The table below gives the minimum direct gap, maximum zone-centre phonon frequency without LO shift, refractive index and birefringence of 11 crystals of space group P-3m1, all calculated with PBE in VASP 6.6.1.

| crystal | minimum direct gap (eV) | max. phonon at Γ, no LO shift (cm⁻¹) | long-wavelength refractive index | birefringence, extraordinary less ordinary index |
|---|---|---|---|---|
| CsTlCl2 | 3.65 | 139.77 | 1.7 | 0.011 |
| K2NaCl3 | 4.95 | 194.78 | 1.5 | 0.006 |
| Cs3BrCl2 | 4.71 | 94.29 | 1.7 | 0.000 |
| CsTlBr2 | 3.28 | 87.10 | 1.8 | -0.005 |
| Lu2SO2 | 3.14 | 479.56 | 2.2 | -0.016 |
| La2O3 | 3.98 | 426.65 | 2.2 | -0.028 |
| CsTlI2 | 3.03 | 63.89 | 1.9 | -0.037 |
| Ag2PtF6 | 2.09 | 550.46 | 1.9 | -0.038 |
| K2PtF6 | 2.49 | 567.08 | 1.5 | -0.043 |
| ScAl2GaO6 | 3.22 | 731.35 | 2.0 | -0.096 |
| Li2ScAlO4 | 3.47 | 925.83 | 1.9 | -0.212 |

There is a general tendency for the birefringence to be lower where the maximum zone-centre phonon frequency without LO shift is higher. K2NaCl3 goes against this: its maximum zone-centre phonon frequency without LO shift is higher than that of CsTlI2 (194.78 cm⁻¹ against 63.89 cm⁻¹), yet its birefringence is higher (0.006 against -0.037). Going down the group in the series CsTlCl2 0.011, CsTlBr2 -0.005, CsTlI2 -0.037, the birefringence falls at every step. The birefringence is highest for CsTlCl2, at 0.011, and lowest for Li2ScAlO4, at -0.212.